Crystals that contain oxygen: band gap, mean nearest-neighbour distance and effective electron mass

For 13 crystals that contain oxygen, the band gap, mean nearest-neighbour distance and effective electron mass listed here come from calculations with r2SCAN, carried out in the unnamed plane-wave code. The mean atomic mass shown alongside follows from the formula alone and is not a calculated result.

```
crystal,structure,band gap (eV),mean nearest-neighbour distance (Å),mean atomic mass (u),electron mass (mₑ)
Ba3Ga2O6,I4/mmm,1.38,2.160,58.9,0.385
AlBiO3,R32,1.50,2.013,56.8,0.599
NaCa2Ta3O10,P4/mmm,2.75,2.057,50.4,0.433
Sr2HfTiO6,Pmm2,2.84,2.093,49.8,1.701
LiI3O8,P-4,3.58,1.863,43.0,1.290
BaGa2O4,P6_322,3.72,1.979,48.7,0.380
Ba4SrZr5O15,Cmmm,3.75,2.264,53.3,0.519
SrHfSnPbO6,Pmmm,3.94,2.210,68.8,0.527
GeO2,P6_222,4.03,1.728,34.9,0.395
Li2TaNbO6,C2,4.25,1.975,38.4,2.022
MgZrAl2O6,R32,4.39,1.906,26.5,0.762
MgHfAl2O6,R32,4.53,1.904,35.3,0.552
HfSiO4,P6_3mc,5.36,1.671,45.1,0.645
```

The mean atomic mass and the band gap tend to pull in opposite directions: where the mean atomic mass is higher, the band gap is usually smaller. Not every crystal follows suit. Although SrHfSnPbO6 exceeds NaCa2Ta3O10 in mean atomic mass, with 68.8 u against 50.4 u, its band gap of 3.94 eV is larger than that of NaCa2Ta3O10, which is 2.75 eV. A second exception involves HfSiO4 and GeO2: HfSiO4 has the higher mean atomic mass, 45.1 u against 34.9 u, yet its band gap is larger, at 5.36 eV compared with 4.03 eV for GeO2. The band gap spans a range from 1.38 eV for Ba3Ga2O6 up to 5.36 eV for HfSiO4.